**Table of lattice parameter a and density, crystals of space group P31m that contain nitrogen**

This table holds calculated lattice parameter a and density for 9 crystals of space group P31m that contain nitrogen. The calculations used MACE-MPA-0 as implemented in MACE 0.3.16. Mean atomic mass: from the formula, not computed.

\begin{tabular}{lrrr}
\hline
crystal & a (Å) & density (g/cm³) & mean atomic mass (u) \\
\hline
Al2Ga3InSb3N3 & 6.356 & 5.39 & 65.44 \\
ZrAlN & 5.357 & 5.48 & 44.07 \\
AlGa3In2N6 & 5.734 & 5.95 & 45.82 \\
AlGa2In3N6 & 5.829 & 6.06 & 49.58 \\
YSc3Ga3In2N9 & 5.550 & 6.32 & 43.81 \\
HfAlN & 5.378 & 9.33 & 73.16 \\
ZrTaN & 5.457 & 10.77 & 95.39 \\
TaNbN & 5.354 & 11.65 & 95.95 \\
Hf3W2MoC3N3 & 5.241 & 13.24 & 89.76 \\
\hline
\end{tabular}

Where the lattice parameter a is larger, the density is usually lower. YSc3Ga3In2N9 has a larger lattice parameter a than ZrAlN (5.550 Å against 5.357 Å). Its density is nevertheless higher: 6.32 g/cm³ against 5.48 g/cm³.